We calculated the layer spacing, mean nearest-neighbour distance and energy above the bulk of 12 sheets that contain aluminium with PET-MAD-S 1.6+D3(BJ), using UPET. The results are shown in the table below.

\begin{tabular}{lrrrr}
\hline
crystal & form & layer spacing (Å) & mean nearest-neighbour distance (Å) & energy above the bulk (J/m²) \\
\hline
AlGa2InS6 & 2 layers & 8.271 & 2.30 & 0.48 \\
AlCl3 & 4 layers & 5.804 & 2.32 & 0.22 \\
AlGaCl6 & 2 layers & 5.830 & 2.33 & 0.22 \\
AlInCdS4 & 2 layers & 12.464 & 2.37 & 0.28 \\
ZnAl2P2I2 & 2 layers & 6.069 & 2.39 & 0.30 \\
AlAuSe2 & 4 layers & 5.674 & 2.42 & 0.40 \\
AlSe & 4 layers & 8.153 & 2.45 & 0.27 \\
AlGa2In3Se3S3 & 3 layers & 8.080 & 2.48 & 0.31 \\
NbAlAs2Br2 & 2 layers & 6.125 & 2.50 & 0.39 \\
AlIn3Se4 & 4 layers & 4.887 & 2.54 & 0.39 \\
Al2TeSe & 3 layers & 8.460 & 2.54 & 0.25 \\
AlGaTe2 & 2 layers & 8.524 & 2.57 & 0.27 \\
\hline
\end{tabular}

Of all the crystals in the table, AlInCdS4 has the largest layer spacing, at 12.464 Å, and AlIn3Se4 has the smallest layer spacing, at 4.887 Å. Sorting the crystals by energy above the bulk does not bring any order into the layer spacing. In this table, the two properties are not clearly related. It helps to compare groups. Among the 3 crystals that contain sulfur, the layer spacing averages 9.605 Å, whereas the remaining crystals average 6.614 Å.